# Calculated volume per atom, density and band gap for crystals of space group I4/mmm

We calculated volume per atom, density and band gap for 16 crystals of space group I4/mmm with vdW-DF, using SIESTA. The table gives the results. The mean atomic mass column follows directly from each formula and was not calculated.

```
crystal     volume per atom (Å³)  density (g/cm³)  band gap (eV)  mean atomic mass (u)
CsK3I2Br2                 45.536             3.03          3.903                  83.0
ZrPb2O4                   16.629             8.13          1.982                  81.4
Ba2ZrO4                   17.909             5.69          3.101                  61.4
Ba2SnO4                   17.886             6.07          1.966                  65.3
Ba2HfO4                   17.654             6.95          3.601                  73.9
Sr2AgO4                   15.868             5.19          0.000                  49.6
Hf4TiN5                   11.744            11.76          0.000                  83.2
ZrHf4N5                   12.167            11.95          0.000                  87.5
CsRb3I2Br2                48.734             3.42          3.888                 100.4
Hf4NbN5                   11.927            12.21          0.000                  87.7
TaAl3                     16.372             6.64          0.000                  65.5
Ti2VN3                     9.677             5.40          0.000                  31.4
Ca2ZrO4                   14.996             3.72          3.089                  33.6
Ba2PbO4                   19.449             6.66          0.784                  78.0
Zr2N2O                    18.467             4.07          1.629                  45.3
Ba2TiO4                   16.251             5.64          1.788                  55.2
```

Along Ba2TiO4 1.788 eV, Ba2ZrO4 3.101 eV, Ba2HfO4 3.601 eV, where only one element changes down its group, the band gap rises at each step. Where the volume per atom is larger, the band gap is mostly larger as well. Against this tendency, Ba2PbO4 has a larger volume per atom than Ca2ZrO4 (19.449 Å³ against 14.996 Å³) and still a smaller band gap (0.784 eV against 3.089 eV). With almost equal volume per atom, 17.886 Å³ for Ba2SnO4 and 17.654 Å³ for Ba2HfO4, the two differ clearly in band gap: 1.966 eV against 3.601 eV.